For this exercise I calculated the net spin moments per atom of 10 crystals of three elements with AM05, running VASP 6.6.1, and collected the results in the table below. I took crystal structures that had already been relaxed with PBEsol. Only the mean atomic mass is not a calculated result here. The formula determines it.

\begin{tabular}{lrr}
\hline
crystal & mean atomic mass (u) & net moment per atom (μB) \\
\hline
FeNi2Si (Heusler) & 50 & 0.8 \\
Mn2FePt (F-43m) & 90 & 1.9 \\
FeBO3 (R-3c) & 23 & 0.9 \\
CoNiB (Ima2) & 43 & 0.1 \\
Mn2PtMo (F-43m) & 100 & 1.2 \\
AlFe2O4 (spinel) & 29 & 1.3 \\
Ni3TeO6 (R3) & 40 & 0.6 \\
BaCo2As2 (I4/mmm) & 81 & 0.0 \\
MnBiO3 (R3c) & 62 & 0.8 \\
CoPtB (Ima2) & 88 & 0.2 \\
\hline
\end{tabular}

Net spin moment per atom does not follow mean atomic mass here in any way I can make out. The net spin moment per atom ranges from 0.0 μB for BaCo2As2 up to 1.9 μB for Mn2FePt.